Density and volume per atom of crystals of four elements

The table listed the density and volume per atom of 11 crystals of four elements, calculated with PBEsol in VASP 6.6.1. The mean atomic mass was not a calculated result. It followed directly from the chemical formula.

```
crystal,density (g/cm³),volume per atom (Å³),mean atomic mass (u)
Mg2Hg3Te4Se (Imm2),6.251,32.936,123.98
La6In8ICl (I4/m),7.173,27.696,119.65
GaIn2BSb4 (Pm),5.870,28.192,99.65
Mg2CdCu3Sb4 (P-42m),5.785,24.076,83.87
Li4GaAu2P (R3m),7.693,14.095,65.30
TiTa2Nb3C6 (Pm),9.725,10.822,63.38
Mg3HgSe2S2 (Pmm2),4.120,24.964,61.95
TiCo6Si3Ge3 (P3m1),7.532,11.933,54.12
ZnCdGeO3 (P3m1),5.737,14.396,49.74
KLiNb2O6 (C2),3.954,13.767,32.78
CoH4Cl2O2 (C2/m),2.609,11.728,18.43
```

Of the crystals listed, Mg2Hg3Te4Se had the largest volume per atom, 32.936 Å³, and TiTa2Nb3C6 had the smallest volume per atom, 10.822 Å³. A higher mean atomic mass mostly went together with a larger volume per atom. Compared with ZnCdGeO3, TiTa2Nb3C6 had a higher mean atomic mass, 63.38 u against 49.74 u, but a smaller volume per atom, 10.822 Å³ against 14.396 Å³, contrary to the tendency. The tendency did not hold for Li4GaAu2P and Mg3HgSe2S2 either. Of the two, Li4GaAu2P had the higher mean atomic mass (65.30 u, against 61.95 u for Mg3HgSe2S2), and yet the volume per atom of Li4GaAu2P, 14.095 Å³, was smaller than the 24.964 Å³ of Mg3HgSe2S2. Averaged over the 3 crystals that contain magnesium, the volume per atom was 27.325 Å³, and over the rest 16.579 Å³. Whether every one of these crystals can be made was not shown by these calculations. Some of them exist only on paper.